**Substitution energy and maximum gap near the Fermi level of chromium-doped crystals**

The table below lists the substitution energy and maximum gap near the Fermi level of 9 chromium-doped crystals, all calculated with r2SCAN in the unnamed code.

| crystal | crystal structure | defect | substitution energy (eV) | max. gap near the Fermi level (eV) |
|---|---|---|---|---|
| Rb4Ni3Pd3S8 | C2 | Cr-doped, cell of 36 atoms | -0.511 | 0.718 |
| BiFeO3 | R3c | Cr-doped, cell of 40 atoms | -1.258 | 1.749 |
| MgO | rock salt | Cr-doped, cell of 54 atoms | 3.044 | 1.979 |
| ZnS | P6_3mc | Cr-doped, cell of 32 atoms | 1.072 | 1.116 |
| Ta2O5 | Cmmm | Cr-doped, cell of 28 atoms | 5.067 | 1.188 |
| PbSe | rock salt | Cr-doped, cell of 54 atoms | 0.881 | 0.428 |
| WMoTe4 | – | Cr-doped, sheet, cell of 36 atoms | 0.422 | 0.885 |
| Mo3Te4 | R-3 | Cr-doped, cell of 28 atoms | 0.699 | 0.667 |
| NiMoO4 | P2/c | Cr-doped, cell of 24 atoms | -2.182 | 1.075 |

Of all the crystals in the table, Cr-doped MgO has the largest maximum gap near the Fermi level, 1.979 eV, and Cr-doped PbSe the smallest, 0.428 eV. The maximum gap near the Fermi level and the substitution energy do not appear to be related in any clear way here. If we take the 4 crystals that contain oxygen, their maximum gap near the Fermi level averages 1.498 eV. For the rest of the table the average is 0.763 eV. We consider neutral defects only, with energies for atoms exchanged with the pure elements.